This table holds maximum zone-centre phonon frequency without LO shift, Debye temperature and longitudinal speed of sound of 11 crystals that contain aluminium, each computed with PBE using VASP.

| crystal | structure | max. phonon at Γ, no LO shift (cm⁻¹) | elastic Debye temperature (K) | longitudinal speed of sound (km/s) |
|---|---|---|---|---|
| Al3InP2N2 | Pm | 602.02 | 517.6 | 7.145 |
| AlGa2InO6 | R3 | 644.64 | 575.3 | 7.061 |
| AlGa2P2N | Cm | 644.73 | 498.5 | 6.720 |
| La2AlRuO6 | P4/mmm | 769.53 | 474.6 | 6.423 |
| Al2CoCu | Heusler | 315.25 | 472.6 | 6.284 |
| Al3Rh | Cu3Au type | 356.09 | 403.1 | 6.146 |
| Al4SbAs3 | Amm2 | 363.88 | 350.4 | 5.405 |
| AlGaIn2AsP3 | Pmm2 | 377.66 | 337.6 | 5.195 |
| Al3GaSb3As | R3m | 340.54 | 288.0 | 4.620 |
| AlPt3 | Cu3Au type | 206.31 | 316.9 | 4.548 |
| Al3InSb4 | Pmm2 | 315.78 | 253.5 | 4.258 |

The maximum zone-centre phonon frequency without LO shift is highest for La2AlRuO6 and lowest for AlPt3, at 769.53 cm⁻¹ and 206.31 cm⁻¹. Where the maximum zone-centre phonon frequency without LO shift is higher, the longitudinal speed of sound is higher in most cases. La2AlRuO6 and Al3InP2N2 run against this: La2AlRuO6 has the higher maximum zone-centre phonon frequency without LO shift (769.53 cm⁻¹ against 602.02 cm⁻¹), yet its longitudinal speed of sound is lower, 6.423 km/s against 7.145 km/s. For Al2CoCu and Al3InSb4 the maximum zone-centre phonon frequency without LO shift is close, 315.25 cm⁻¹ against 315.78 cm⁻¹, while the longitudinal speed of sound clearly differs, 6.284 km/s against 4.258 km/s.